## Transverse speed of sound and lattice parameter c of crystals of space group P422 that contain nickel

The table below lists the transverse speed of sound and lattice parameter c of 7 crystals of space group P422 that contain nickel, calculated with PET-OMat-S in UPET.

```
crystal     transverse speed of sound (km/s)  c (Å)
Ta8Co3Ni                                2.14  4.952
Nb8Ni2SiSb                              2.96  5.220
Nb8GaNi2Si                              3.13  5.011
Nb8AlNi2Si                              3.17  5.009
Ta8NiPt3                                2.34  5.121
In8Ni2AgAu                              1.25  5.478
Ta8CoNi3                                2.19  4.880
```

The transverse speed of sound and the lattice parameter c show no clear relation in this table. Of all entries, In8Ni2AgAu has the largest lattice parameter c (5.478 Å) and Ta8CoNi3 the smallest (4.880 Å).